# Mean nearest-neighbour distance and maximum atomic spin moment, computed for crystals of four elements

This table contains 7 crystals of four elements with their mean nearest-neighbour distance and maximum atomic spin moment, calculated with PBEsol in VASP. The mean atomic mass listed for each crystal follows directly from its formula.

```
crystal,structure,mean atomic mass (u),mean nearest-neighbour distance (Å),max. spin moment of an atom (μB)
EuPbTeSe,R3m,141.4,3.0764,6.6
TiMnIn2Te4,I-42m,105.4,2.7964,4.0
Mn2FeNi12Pd,Pmmm,61.0,2.4631,3.1
CrWAsO,P4/nmm,81.7,2.2444,2.9
Co3NiCu5Pt,P4mm,74.8,2.4940,1.7
Ce2BeAs2Te,P-6m2,94.4,2.5343,0.9
YTiAl2O6,R3,28.7,1.9517,0.8
```

Mean nearest-neighbour distance: maximum 3.0764 Å for EuPbTeSe, minimum 1.9517 Å for YTiAl2O6. Crystals with a larger mean nearest-neighbour distance tend to have a higher mean atomic mass. The tendency does not hold for Mn2FeNi12Pd compared with CrWAsO. Although Mn2FeNi12Pd has the larger mean nearest-neighbour distance (2.4631 Å, against 2.2444 Å for CrWAsO), its mean atomic mass of 61.0 u is lower than the 81.7 u of CrWAsO.